## Table of minimum direct gap, surface energy and electron affinity for films with (100) faces

Quantum ESPRESSO 7.5 was used with LDA for all entries. The table holds minimum direct gap, surface energy and electron affinity. It covers 12 films with (100) faces.

```
crystal,crystal structure,film,minimum direct gap (eV),surface energy (J/m²),electron affinity (eV)
Al2Ga2InP5(100),Imm2,3.9 Å,1.70,0.81,4.02
SnPb4Se5(100),I4/mmm,8.5 Å,0.75,0.44,3.99
SiGeO4(100),Pmn2_1,4.1 Å,0.49,2.69,7.01
HfSnO4(100),Cmmm,10.1 Å,1.25,1.32,6.39
LiAgS(100),Cmcm,6.8 Å,2.22,0.46,3.22
In5SbAs2P2(100),I-4m2,4.3 Å,1.03,0.55,3.94
TaAlO4(100),I-4m2,5.7 Å,1.96,1.38,4.50
AlGaO3(100),C2/m,17.3 Å,3.30,0.93,3.76
SnO2(100),I4_1/amd,6.0 Å,1.38,1.26,5.55
MgZn2O3(100),C2/m,13.4 Å,0.63,2.06,4.36
PbClF(100),P4/nmm,6.0 Å,3.34,0.52,3.22
Ga2O3(100),C2/m,11.8 Å,2.38,0.74,4.93
```

Among these crystals, SiGeO4(100) has the highest surface energy. SnPb4Se5(100) has the lowest one. The electron affinity and the surface energy tend to rise together. A larger electron affinity usually comes with a higher surface energy. Some crystals may not follow. SnO2(100) and MgZn2O3(100) break this trend. SnO2(100) has the larger electron affinity of the two, 5.55 eV against 4.36 eV. Yet its surface energy is lower: 1.26 J/m² against 2.06 J/m². Averages help here. The 7 crystals that contain oxygen reach a mean surface energy of 1.48 J/m². The rest give a mean of 0.56 J/m².